Table below has 12 crystals that contain titanium. Columns: longitudinal speed of sound, minimum optical phonon frequency and maximum zone-centre phonon frequency without LO shift. All values calculated with PET-OMat-S in UPET.

| crystal | structure | longitudinal speed of sound (km/s) | min. optical phonon at Γ (cm⁻¹) | max. phonon at Γ, no LO shift (cm⁻¹) |
|---|---|---|---|---|
| TiAlCoRh | Pmmm | 6.0 | 160 | 355.49 |
| TiTaCN | Pmm2 | 6.6 | 145 | 594.57 |
| Ti4CN3 | C2/m | 9.7 | 194 | 671.14 |
| TiAl5Cu | P4/mmm | 6.4 | 141 | 335.65 |
| TiTaAl3Co3 | P-4m2 | 5.5 | 104 | 389.70 |
| TiAl2BiO6 | R3 | 6.5 | 125 | 678.38 |
| TiTaIrMo | F-43m | 5.2 | 154 | 242.34 |
| Ti3Co2Si3 | Cmcm | 7.3 | 88 | 472.99 |
| TiV3Al2C2 | P3m1 | 8.2 | 101 | 688.08 |
| Ti2Ru3W | P4/mmm | 5.9 | 100 | 326.80 |
| Ti2CoRuSi8 | P2/m | 7.0 | -109 | 417.38 |
| Sc5TiN6 | P-3m1 | 9.7 | 114 | 626.75 |

Similar longitudinal speed of sound, different maximum zone-centre phonon frequency without LO shift: TiAl5Cu (6.4 km/s, 335.65 cm⁻¹) and TiAl2BiO6 (6.5 km/s, 678.38 cm⁻¹). Trend: higher longitudinal speed of sound, higher maximum zone-centre phonon frequency without LO shift. It holds for most rows, not all.

Ti3Co2Si3 is an exception with respect to TiAl2BiO6. Its longitudinal speed of sound is higher (7.3 km/s against 6.5 km/s), but its maximum zone-centre phonon frequency without LO shift is lower (472.99 cm⁻¹ against 678.38 cm⁻¹). TiAl5Cu also goes against the trend when compared with TiTaAl3Co3. Its longitudinal speed of sound is higher (6.4 km/s vs. 5.5 km/s). Yet its maximum zone-centre phonon frequency without LO shift is lower (335.65 cm⁻¹ vs. 389.70 cm⁻¹). 3 crystals contain nitrogen. Their mean longitudinal speed of sound is 8.7 km/s. The others average 6.4 km/s.

The table lists some phonon frequencies as negative. These are imaginary frequencies. They show that this form of the structure is not stable. Not all of these crystals may be possible to make. Calculations of this kind cannot tell. Some are only known on paper.